For this numerical experiment the minimum direct gap, electron affinity and ionisation energy of 7 films with (010) faces were calculated with PBE, using GPAW 26.7.0, and the results are collected in the following table. The geometries entering the calculations had been obtained earlier by relaxation with r2SCAN.

```
crystal	crystal structure	film	minimum direct gap (eV)	electron affinity (eV)	ionisation energy (eV)
Al2GaAs3(010)	Imm2	18.3 Å	1.5	4.0	5.028
CaC2(010)	C2/c	8.2 Å	2.1	3.2	5.315
Au2O3(010)	Fdd2	9.6 Å	0.3	5.8	6.045
Al4GaAs5(010)	Cm	6.0 Å	0.6	4.9	5.320
GaAlSb2(010)	Pmc2_1	7.5 Å	0.9	3.8	4.582
RbO(010)	Immm	11.9 Å	1.1	1.5	2.547
CaCl2(010)	Pnnm	6.5 Å	5.4	2.4	7.627
```

A general tendency emerges from the data, in that a smaller electron affinity is usually found in crystals with a larger minimum direct gap. An exception to the trend appears when CaC2(010) is compared with RbO(010). The minimum direct gap of CaC2(010), 2.1 eV, is larger than that of RbO(010), 1.1 eV, and still its electron affinity is larger, 3.2 eV against 1.5 eV. The calculated minimum direct gap reaches its largest value for CaCl2(010), namely 5.4 eV, and its smallest for Au2O3(010), namely 0.3 eV.